The table lists the density, mean nearest-neighbour distance and formation energy of 11 crystals of space group F-43m that contain sulfur, calculated with PBEsol in GPAW 26.7.0. The mean atomic mass in the table was obtained directly from the formula and not from the calculations.

| crystal | density (g/cm³) | mean atomic mass (u) | mean nearest-neighbour distance (Å) | formation energy (eV/atom) |
|---|---|---|---|---|
| Au8S | 15.280 | 178.65 | 2.5937 | 0.336 |
| Ag8S | 8.526 | 99.45 | 2.6221 | 0.307 |
| LiLu4InS8 | 5.545 | 77.01 | 2.5121 | -1.739 |
| InMo4S8 | 5.316 | 58.08 | 2.3704 | -0.836 |
| GaMo4S8 | 5.202 | 54.62 | 2.3217 | -0.881 |
| AlMo4S8 | 4.913 | 51.33 | 2.3100 | -0.943 |
| Zn8SeS6O | 4.529 | 50.65 | 2.2257 | -0.827 |
| Co5CuS8 | 5.154 | 43.91 | 2.1738 | -0.551 |
| Co4NiCuS8 | 5.107 | 43.89 | 2.1917 | -0.563 |
| ZnSO4 | 2.260 | 26.91 | 1.5456 | -1.411 |
| CaSO4 | 1.486 | 22.69 | 1.6000 | -2.160 |

A larger mean nearest-neighbour distance was, as a rule, accompanied by a higher mean atomic mass. The tendency did not hold for Ag8S compared with Au8S: with a larger mean nearest-neighbour distance (2.6221 Å against 2.5937 Å), Ag8S had a lower mean atomic mass, 99.45 u against 178.65 u. Despite a similar mean nearest-neighbour distance, 2.5937 Å for Au8S and 2.6221 Å for Ag8S, their mean atomic mass differed markedly, at 178.65 u and 99.45 u. Along the series AlMo4S8 2.3100 Å, GaMo4S8 2.3217 Å, InMo4S8 2.3704 Å, in which one element was replaced by the next one down its group, the mean nearest-neighbour distance rose at every step.